# Calculated Fermi velocity and density of states near the Fermi level of crystals that contain carbon

The following table covers 9 crystals that contain carbon. Their Fermi velocity and density of states near the Fermi level are not measured values but results of LDA calculations that I carried out with FLEUR. Before these calculations, I relaxed the crystal structures with PBEsol. Unlike the other columns, the mean atomic mass was not calculated but derived from the formula of each crystal.

| crystal | structure | mean atomic mass (u) | mean Fermi velocity (×10⁵ m/s) | DOS within 0.2 eV of the Fermi level (states/eV per atom) |
|---|---|---|---|---|
| HfCrC | P3m1 | 80.8 | 1.653 | 1.10 |
| HfMoC | P3m1 | 95.5 | 2.212 | 0.68 |
| MoC | zinc blende | 54.0 | 3.854 | 0.59 |
| TaVC | P3m1 | 81.3 | 2.534 | 0.42 |
| HfWC | P3m1 | 124.8 | 2.260 | 0.39 |
| HfTiPC | P4/mmm | 67.3 | 5.719 | 0.38 |
| Zr2PC | R-3m | 56.4 | 6.174 | 0.35 |
| TiNbC2 | P-6m2 | 41.2 | 5.846 | 0.29 |
| VWCN | P3m1 | 65.2 | 2.866 | 0.21 |

The Fermi velocity is highest for Zr2PC and lowest for HfCrC, with values of 6.174 ×10⁵ m/s and 1.653 ×10⁵ m/s. Where one crystal has a higher Fermi velocity than another, its mean atomic mass is in most cases lower. HfWC does not fit this tendency: its Fermi velocity is higher than that of HfCrC (2.260 ×10⁵ m/s against 1.653 ×10⁵ m/s), yet its mean atomic mass is higher (124.8 u against 80.8 u). The series HfCrC 1.653 ×10⁵ m/s, HfMoC 2.212 ×10⁵ m/s, HfWC 2.260 ×10⁵ m/s differs in one element only, taken from successive rows of one group. Along it, the Fermi velocity rises each time.